Below you'll find mean nearest-neighbour distance, Young's modulus and density for 12 crystals of space group P6_3/mcm. These are calculated values (PET-OMat-S, run in UPET).

| crystal | mean nearest-neighbour distance (Å) | Young's modulus (GPa) | density (g/cm³) |
|---|---|---|---|
| Ti2V3Ge3 | 2.507 | 175.24 | 6.441 |
| Hf3Ti2Ge3 | 2.711 | 192.98 | 9.924 |
| Mn5Sn3 | 2.664 | 76.90 | 7.619 |
| Hf3Ga3Mo2 | 2.710 | 181.34 | 11.006 |
| La5Pb3Br | 3.294 | 64.74 | 7.898 |
| La5Sn3 | 3.313 | 57.41 | 6.355 |
| Zr5AuSn3 | 2.924 | 147.46 | 8.458 |
| Th5Sn3 | 3.217 | 82.30 | 10.066 |
| Zr3C2N | 2.325 | 365.34 | 6.768 |
| Nb5C6 | 2.221 | 316.32 | 6.646 |
| Zr5Sn3 | 2.920 | 124.47 | 7.370 |
| Ta5C6 | 2.205 | 363.34 | 12.323 |

Of all the crystals listed, Zr3C2N has the highest Young's modulus and La5Sn3 the lowest Young's modulus: 365.34 GPa and 57.41 GPa, respectively. There is a general tendency for the mean nearest-neighbour distance to be smaller where the Young's modulus is higher, with some exceptions. Zr5AuSn3 and Mn5Sn3 go against it. The Young's modulus of Zr5AuSn3 is higher than that of Mn5Sn3 (147.46 GPa and 76.90 GPa), but the mean nearest-neighbour distance of Zr5AuSn3 is larger: 2.924 Å compared with 2.664 Å. Hf3Ti2Ge3 and Ti2V3Ge3 are another exception: Hf3Ti2Ge3 has the higher Young's modulus (192.98 GPa against 175.24 GPa), but its mean nearest-neighbour distance is larger (2.711 Å against 2.507 Å). Averaged over the 3 crystals that contain carbon, the Young's modulus is 348.33 GPa, compared with 122.54 GPa for the others.